The following table holds results for 12 crystals of space group Pbca, namely their lattice parameter b and density. These were computed with PET-OMat-S in UPET 0.3.1.

| crystal | b (Å) | density (g/cm³) |
|---|---|---|
| CdSb | 8.4179 | 6.4 |
| TiO2 | 9.2724 | 4.0 |
| ZnAs | 7.3563 | 5.8 |
| HfO2 | 9.8720 | 8.8 |
| ZnSb | 7.8462 | 6.2 |
| NiP | 6.9325 | 5.8 |
| ZnBi | 8.1656 | 8.1 |
| ZrO2 | 9.9970 | 5.0 |
| SiO2 | 8.3666 | 4.0 |
| ZnSn | 8.4272 | 6.4 |
| SnO2 | 9.7624 | 6.3 |
| MgSb | 8.5273 | 4.2 |

There is no clear connection here between the lattice parameter b and the density.